### Table of volumes per atom for crystals that contain hafnium

The data set covers 9 crystals that contain hafnium. Their volumes per atom are computed values, from BLYP+D3(BJ) calculations run in VASP 6.6.1. Mean atomic masses are included for reference and are derived from the formulae, not from the calculations.

| crystal | structure | volume per atom (Å³) | mean atomic mass (u) |
|---|---|---|---|
| HfO2 | P2_1/c | 11.6 | 70 |
| HfN | NiAs type | 11.5 | 96 |
| HfO2 | P2_12_12 | 10.9 | 70 |
| HfN | zinc blende | 14.6 | 96 |
| HfB2 | P6/mmm | 9.7 | 67 |
| Hf3Au | Cu3Au type | 19.7 | 183 |
| HfH3 | Cu3Au type | 7.1 | 45 |
| HfSi2 | Cmcm | 15.9 | 78 |
| ScHf | WC type | 21.5 | 112 |

The values of volume per atom span from 7.1 Å³ (HfH3) up to 21.5 Å³ (ScHf). Crystals with a higher mean atomic mass generally also have a larger volume per atom, although the pattern is not without exceptions. HfN (NiAs type) and HfSi2 go against this tendency. The mean atomic mass of HfN (NiAs type) is higher (96 u compared with 78 u), but its volume per atom, at 11.5 Å³, is smaller than the 15.9 Å³ of HfSi2.